Density and mean nearest-neighbour distance of crystals that contain tungsten

Below are density and mean nearest-neighbour distance for 16 crystals that contain tungsten. The values come from rev-vdW-DF2 calculations run in CP2K. No calculation went into the mean atomic mass. It is taken from the formula.

```
crystal	structure	density (g/cm³)	mean nearest-neighbour distance (Å)	mean atomic mass (u)
TaW2	I4/mmm	18.441	2.756	182.88
Hf2TaW2C5	C2/m	14.391	2.191	96.57
W2Mo3	C2/m	13.770	2.734	131.11
Ta4VWC6	P3m1	13.506	2.183	85.89
NbWCN	Pmm2	11.687	2.192	75.69
AlW	Cmmm	11.417	2.695	105.41
ZrVW	Imma	10.420	2.785	108.67
WSe2	CdI2 type	9.026	2.568	113.93
WSe2	P6_3/mmc	9.023	2.553	113.93
W3MoTe8	P-6m2	8.630	2.758	139.02
NbW3Se3S5	Pm	7.320	2.472	86.80
ReW2MoS8	P-6m2	7.046	2.411	75.53
WSnSe4	P2/m	6.918	2.592	103.07
NbVWSi6	P2	6.652	2.518	55.13
CrW3O12	Cm	6.043	1.753	49.72
WMo3S12	P4	3.681	2.199	53.53
```

Mostly, the mean atomic mass is higher in crystals whose mean nearest-neighbour distance is larger. NbVWSi6 and Hf2TaW2C5 go against this. NbVWSi6 has the larger mean nearest-neighbour distance (2.518 Å against 2.191 Å), yet its mean atomic mass is lower: 55.13 u against 96.57 u. The same break shows for ZrVW against W2Mo3. With the larger mean nearest-neighbour distance, 2.785 Å against 2.734 Å, ZrVW still has a mean atomic mass that is lower, 108.67 u against 131.11 u. WSe2 (P6_3/mmc) and NbVWSi6 have nearly the same mean nearest-neighbour distance, 2.553 Å and 2.518 Å. Their mean atomic mass differs clearly: 113.93 u against 55.13 u. ZrVW has the largest mean nearest-neighbour distance in the table, 2.785 Å. CrW3O12 has the smallest, 1.753 Å.